Memo on distance to the site's neighbours and change in volume per atom of bromine-doped crystals

The distance to the site's neighbours and change in volume per atom of 12 bromine-doped crystals are tabulated below. I obtained them from calculations with PBE, carried out in VASP 6.6.1.

| crystal | crystal structure | defect | mean distance to neighbours (Å) | change in volume (%) |
|---|---|---|---|---|
| Li4PbSe2I2 | P4/mmm | Br-doped, cell of 36 atoms | 2.949 | -1.3 |
| GeTe | R3m | Br-doped, +1.6% biaxial strain in the (0001) plane, cell of 32 atoms | 3.158 | -0.4 |
| ZnHgTeSe | Pmm2 | Br-doped, cell of 32 atoms | 2.977 | 0.8 |
| Sn3TeSe2 | P-3m1 | Br-doped, cell of 24 atoms | 3.238 | 1.1 |
| BaSeS | Cc | Br-doped, cell of 24 atoms | 2.953 | 1.1 |
| Mg4TeSe3 | R3m | Br-doped, −3% biaxial strain in the (0001) plane, cell of 32 atoms | 2.782 | 1.2 |
| Nb2BiSbS4 | P-3m1 | Br-doped, cell of 32 atoms | 2.659 | 1.3 |
| Pt3Bi2S2 | I2_13 | Br-doped, cell of 28 atoms | 2.561 | 1.6 |
| ZnCdSeS | P3m1 | Br-doped, cell of 32 atoms | 2.814 | 1.7 |
| Co3Sn2S2 | R-3m | Br-doped, cell of 28 atoms | 2.347 | 2.0 |
| LiAuS | Fddd | Br-doped, cell of 24 atoms | 2.752 | 2.6 |
| S | P3_121 | Br-doped, cell of 27 atoms | 2.543 | 18.4 |

Br-doped Sn3TeSe2 has the largest distance to the site's neighbours in the table, at 3.238 Å, and Br-doped Co3Sn2S2 the smallest distance to the site's neighbours, at 2.347 Å. I see a tendency for the change in volume per atom to run against the distance to the site's neighbours: where the distance to the site's neighbours is larger, the change in volume per atom is mostly smaller. Not every crystal fits. Compared with Br-doped Li4PbSe2I2, Br-doped Sn3TeSe2 has a larger distance to the site's neighbours (3.238 Å versus 2.949 Å) but a larger change in volume per atom (1.1 % versus -1.3 %). Br-doped ZnCdSeS and Br-doped Nb2BiSbS4 are a second exception: Br-doped ZnCdSeS has the larger distance to the site's neighbours (2.814 Å against 2.659 Å), yet its change in volume per atom of 1.7 % is larger than the 1.3 % of Br-doped Nb2BiSbS4. Mean distance to the site's neighbours: 2.661 Å for the 7 crystals that contain sulfur, 3.021 Å for the others.